We report the electron affinity, minimum direct gap and ionisation energy of 7 films that contain oxygen. All values were obtained from HISS+SOC calculations performed with the unnamed code. Prior to these calculations, all structures had been relaxed using HSE06.

| crystal | crystal structure | film | electron affinity (eV) | minimum direct gap (eV) | ionisation energy (eV) |
|---|---|---|---|---|---|
| Ba3Lu2O6(101) | I4/mmm | 4.2 Å | 1.174 | 4.29 | 5.31 |
| CaSnO3(10-11) | R-3 | 4.5 Å | 1.411 | 4.74 | 6.09 |
| BiVO4(100) | I4_1/amd | 3.7 Å | 3.883 | 4.81 | 8.70 |
| ScZrTaO6(100) | P4_2nm | 4.8 Å | 3.197 | 6.40 | 9.52 |
| NbGaO4(001) | P2/c | 9.9 Å | 3.648 | 5.03 | 8.68 |
| Ca2PtO4(100) | Pbam | 14.3 Å | 3.615 | 2.26 | 5.77 |
| HfO2(101) | P4_2/nmc | 14.6 Å | 1.664 | 6.86 | 8.39 |

In general, the ionisation energy is higher where the minimum direct gap is larger, although the relation is not strict. This tendency is not without exceptions. Although HfO2(101) has the larger minimum direct gap (6.86 eV against 4.81 eV for BiVO4(100)), its ionisation energy of 8.39 eV is lower than that of BiVO4(100), 8.70 eV. The minimum direct gap ranges from 2.26 eV for Ca2PtO4(100) to 6.86 eV for HfO2(101).